Table of mean nearest-neighbour distance, density and band gap for crystals of space group Fm-3m

Listed here are 12 crystals of space group Fm-3m with their mean nearest-neighbour distance, density and band gap, calculated at the PBEsol+U level using the unnamed plane-wave code.

| crystal | mean nearest-neighbour distance (Å) | density (g/cm³) | band gap (eV) |
|---|---|---|---|
| Ba2ZrSnO6 | 2.2424 | 6.753 | 4.161 |
| BaCaZr2O6 | 2.2421 | 5.329 | 3.229 |
| BaCaHf2O6 | 2.2294 | 7.497 | 3.614 |
| Ba2ZrTiO6 | 2.1723 | 6.255 | 2.606 |
| Ba2TiSnO6 | 2.1631 | 6.718 | 2.946 |
| Sr2ZrTiO6 | 2.1383 | 5.277 | 2.679 |
| TiSnPb2O6 | 2.1377 | 8.788 | 2.574 |
| BaCaTi2O6 | 2.1228 | 5.085 | 2.306 |
| Sr2ZrGeO6 | 2.0914 | 5.846 | 4.300 |
| Sr2HfGeO6 | 2.0887 | 7.077 | 4.566 |
| Sr2TiGeO6 | 2.0670 | 5.711 | 2.992 |
| La2AlFeO6 | 2.0485 | 6.702 | 2.104 |

The band gap does not follow the mean nearest-neighbour distance in any evident way here.